A comparison of transverse speed of sound, formation energy, Poisson's ratio and Young's modulus in crystals that contain oxygen

In the following table, 6 crystals that contain oxygen are compared by their transverse speed of sound, formation energy, Poisson's ratio and Young's modulus. These values come from calculations with PBEsol in VASP 6.6.1.

```
crystal    structure  transverse speed of sound (km/s)  formation energy (eV/atom)  Poisson's ratio  Young's modulus (GPa)
BaSrZr2O6       Amm2                               3.8                     -3.3799           0.2584                    216
YNbO4           P2_1                               3.7                     -3.2221           0.2725                    203
LuYSc2O6          R3                               3.5                     -3.5579           0.3077                    193
MgAl4HgO8      F-43m                               3.7                     -2.6607           0.3277                    193
NbInO4          P2/c                               3.2                     -2.3536           0.3346                    173
La3MgO         Pm-3m                               2.4                     -1.2570           0.2642                     87
```

In most cases, a crystal with a higher Young's modulus has a lower formation energy. YNbO4 departs from this tendency: its Young's modulus is higher than that of LuYSc2O6 (203 GPa against 193 GPa), yet its formation energy is higher (-3.2221 eV/atom against -3.5579 eV/atom). Looking at the formation energy, the two ends of the range are La3MgO with -1.2570 eV/atom and LuYSc2O6 with -3.5579 eV/atom. Whether all of these crystals can be made is not something these calculations can show. Some of them exist only on paper.